**Band gaps of crystals of four elements**

For 11 crystals of four elements, the band gaps were calculated with PBE using Quantum ESPRESSO 7.5. The results are collected in the following table. Prior to these calculations, the structures had been relaxed with r2SCAN. No calculation is involved in the mean atomic mass, which is fixed by the chemical formula.

```
crystal             band gap (eV)  mean atomic mass (u)
HfTi2Pb3Se9 (Cmmm)           0.00                107.10
ZrV5CN5 (P3m1)               0.00                 35.66
Zr2NbCN2 (P-3m1)             0.00                 52.56
NbWCN (Pmma)                 0.00                 75.69
Cs2AgBiBr6 (Fm-3m)           1.28                106.21
SrCaSn2O6 (Fm-3m)            1.58                 46.11
BaSrTi2O6 (P4/mmm)           1.83                 41.67
Ba3ZrTi2O9 (P4mm)            1.85                 49.53
HfTiPb2O6 (I4mm)             2.32                 73.68
K2Y2S3O (Pm)                 2.34                 46.02
CaZr2PbO6 (P4/mmm)           2.94                 52.57
```

Comparing the columns for mean atomic mass and band gap reveals no consistent trend. Although the mean atomic mass of Zr2NbCN2 (52.56 u) is close to that of CaZr2PbO6 (52.57 u), the two differ clearly in band gap, with 0.00 eV against 2.94 eV.